**Tabulated band gap, volume per atom and formation energy for crystals of three elements**

Here we turn to 17 crystals of three elements. Their band gap, volume per atom and formation energy, as listed in the table, come from calculations with r2SCAN+rVV10 performed in the unnamed code.

<table>
<tr><th>crystal</th><th>structure</th><th>band gap (eV)</th><th>volume per atom (Å³)</th><th>formation energy (eV/atom)</th></tr>
<tr><td>ScTl3C3</td><td>P6_3/mmc</td><td>0.000</td><td>16.79</td><td>0.9582</td></tr>
<tr><td>AlCuPt2</td><td>I4/mmm</td><td>0.000</td><td>13.63</td><td>-0.7484</td></tr>
<tr><td>ZnCd2O3</td><td>Cmc2_1</td><td>0.299</td><td>14.40</td><td>-1.3529</td></tr>
<tr><td>GaIn6As7</td><td>R3</td><td>0.221</td><td>27.24</td><td>-0.3665</td></tr>
<tr><td>ThPbBr6</td><td>P-31c</td><td>3.524</td><td>35.85</td><td>-1.8164</td></tr>
<tr><td>ThPbI6</td><td>P-31c</td><td>2.639</td><td>44.36</td><td>-1.4195</td></tr>
<tr><td>Si7Ge2C5</td><td>R3m</td><td>0.000</td><td>13.24</td><td>0.0635</td></tr>
<tr><td>Ta2CN</td><td>Cmc2_1</td><td>0.000</td><td>11.03</td><td>-0.8877</td></tr>
<tr><td>ScPO4</td><td>I4_1/amd</td><td>5.239</td><td>10.40</td><td>-3.2313</td></tr>
<tr><td>ScIn3C3</td><td>P6_3/mmc</td><td>0.627</td><td>15.32</td><td>0.3834</td></tr>
<tr><td>In4SeS</td><td>P-3m1</td><td>0.000</td><td>25.56</td><td>-0.4133</td></tr>
<tr><td>As4SeS</td><td>P-3m1</td><td>0.000</td><td>21.54</td><td>-0.0293</td></tr>
<tr><td>InB2N3</td><td>P-6m2</td><td>0.000</td><td>11.45</td><td>0.0512</td></tr>
<tr><td>AlCuRu2</td><td>Heusler</td><td>0.000</td><td>12.86</td><td>-0.0889</td></tr>
<tr><td>Bi4SeS</td><td>P-3m1</td><td>0.000</td><td>30.04</td><td>-0.1906</td></tr>
<tr><td>Sb4SeS</td><td>P-3m1</td><td>0.000</td><td>27.49</td><td>-0.1071</td></tr>
<tr><td>Zn3Sn5O8</td><td>P4mm</td><td>1.287</td><td>16.31</td><td>-1.3247</td></tr>
</table>

No crystal in the table exceeds ThPbI6 in volume per atom (44.36 Å³), and none falls below ScPO4 (10.40 Å³). No clear relation between volume per atom and band gap emerges from this table. Replacing one element by the next member below it in the same group, as in As4SeS 21.54 Å³, Sb4SeS 27.49 Å³, Bi4SeS 30.04 Å³, raises the volume per atom at every step.